Each of the 8 crystals with the half-Heusler structure below appears with its shear modulus, band gap and transverse speed of sound, computed with LDA in SIESTA.

<table>
<tr><th>crystal</th><th>shear modulus (GPa)</th><th>band gap (eV)</th><th>transverse speed of sound (km/s)</th></tr>
<tr><td>LiCdN</td><td>34.2</td><td>0.00</td><td>2.37</td></tr>
<tr><td>YPtBi</td><td>48.0</td><td>0.00</td><td>2.06</td></tr>
<tr><td>LiAlGe</td><td>56.6</td><td>0.00</td><td>4.07</td></tr>
<tr><td>TaNiSi</td><td>86.3</td><td>0.00</td><td>2.90</td></tr>
<tr><td>VFeSb</td><td>76.1</td><td>0.28</td><td>3.04</td></tr>
<tr><td>NbFeSb</td><td>93.4</td><td>0.50</td><td>3.24</td></tr>
<tr><td>TiNiSn</td><td>80.6</td><td>0.51</td><td>3.26</td></tr>
<tr><td>TaFeSb</td><td>100.4</td><td>0.82</td><td>2.91</td></tr>
</table>

- Down one group of the periodic table, with all else unchanged, the band gap increases at every step: VFeSb 0.28 eV, NbFeSb 0.50 eV, TaFeSb 0.82 eV.
- On the whole, the band gap follows the shear modulus, with a higher shear modulus usually accompanied by a larger band gap.
- For TaNiSi and VFeSb, the tendency is reversed. Although TaNiSi has the higher shear modulus (86.3 GPa against 76.1 GPa), its band gap of 0.00 eV is smaller than that of VFeSb, 0.28 eV.
- Taking only the 3 crystals that contain iron, the mean band gap comes to 0.53 eV. The remaining crystals give 0.10 eV.